The values of volume per atom and density in this table are calculated, not measured. They come from HISS+SOC runs in the unnamed code for 6 crystals of the NiAs type. Mean atomic masses are taken from the formulas.

| crystal | volume per atom (Å³) | mean atomic mass (u) | density (g/cm³) |
|---|---|---|---|
| ZrSe | 19.50 | 85 | 7.25 |
| ZrTe | 23.47 | 109 | 7.74 |
| AuSi | 17.52 | 113 | 10.67 |
| AuSn | 22.52 | 158 | 11.64 |
| AuPb | 24.83 | 202 | 13.51 |
| AuBi | 25.51 | 203 | 13.21 |

Of all entries, AuPb shows the highest density (13.51 g/cm³). The lowest density belongs to ZrSe (7.25 g/cm³). Sorting by density roughly sorts by mean atomic mass in the same direction. The match is not exact. AuPb and AuBi do not fit the tendency. The density is 13.51 g/cm³ for AuPb and 13.21 g/cm³ for AuBi. The mean atomic mass is 202 u for AuPb and 203 u for AuBi, so the mean atomic mass of AuPb is lower. Density in g/cm³ is 1.6605 times the mean atomic mass in u, divided by the volume per atom in Å³.